## Calculation of degree of spin polarisation near the Fermi level, maximum atomic spin moment and density of states near the Fermi level for crystals that contain nitrogen

For 12 crystals that contain nitrogen, the degree of spin polarisation near the Fermi level, maximum atomic spin moment and density of states near the Fermi level were calculated with CP2K 2026.2 at the PBEsol level. The results are given in the table. Prior to these calculations, the structures were relaxed with PBE.

| crystal | structure | degree of spin polarisation (%) | max. spin moment of an atom (μB) | DOS within 0.2 eV of the Fermi level (states/eV per atom) |
|---|---|---|---|---|
| MnGeN2 | P3m1 | 1.0 | 3.0 | 0.6 |
| TiTa2CrN4 | P3m1 | 1.8 | 2.3 | 0.5 |
| TiMnN | I-4m2 | 5.5 | 3.0 | 0.5 |
| Nb4CrCN4 | R3m | 6.1 | 2.7 | 0.4 |
| HfTiCrN3 | P3m1 | 8.2 | 2.5 | 0.4 |
| HfTa2CrN4 | P3m1 | 15.4 | 2.0 | 0.5 |
| VWN2 | P4/mmm | 19.7 | 1.1 | 0.7 |
| Nb3Cr2N5 | C2/m | 22.5 | 2.7 | 0.5 |
| MnMoN | I-4m2 | 25.9 | 2.7 | 0.5 |
| NbMnN | I-4m2 | 30.4 | 3.1 | 0.7 |
| CrMoN2 | R-3m | 40.0 | 2.8 | 0.6 |
| TaCrN2 | P-6m2 | 80.5 | 0.9 | 0.6 |

No systematic dependence of the degree of spin polarisation near the Fermi level on the maximum atomic spin moment can be discerned from these data. For the 3 entries that contain tantalum, the maximum atomic spin moment averages 1.7 μB. The remaining entries average 2.6 μB.